# Results for crystals of space group C2/m: mean nearest-neighbour distance and formation energy

For 10 crystals of space group C2/m, the mean nearest-neighbour distance and formation energy were computed with the unnamed code using r2SCAN. The values are collected in the table below.

| crystal | mean nearest-neighbour distance (Å) | formation energy (eV/atom) |
|---|---|---|
| W7Mo | 2.7411 | 0.00 |
| Co3Ni2Si10 | 2.2919 | -0.43 |
| GaInTe3 | 2.7820 | -0.25 |
| InAg | 2.8485 | 0.01 |
| Al2CuRh | 2.5636 | -0.48 |
| ZrHfTi4N6 | 2.1556 | -1.90 |
| Al6Pt5Ru | 2.5612 | -0.99 |
| Co3Pd2Si10 | 2.2978 | -0.32 |
| Sn5PbS6 | 2.8620 | -0.46 |
| BaCa5 | 3.9649 | 0.03 |

Within this set, BaCa5 shows the highest formation energy and ZrHfTi4N6 the lowest. A higher formation energy generally goes along with a larger mean nearest-neighbour distance in this table.

A comparison of W7Mo with Sn5PbS6 runs the other way. With 0.00 eV/atom against -0.46 eV/atom, the formation energy of W7Mo is higher, while its mean nearest-neighbour distance, 2.7411 Å against 2.8620 Å, is smaller. A further exception is provided by Co3Ni2Si10 and Al2CuRh. Although Co3Ni2Si10 has the higher formation energy (-0.43 eV/atom against -0.48 eV/atom), its mean nearest-neighbour distance is smaller than that of Al2CuRh (2.2919 Å against 2.5636 Å).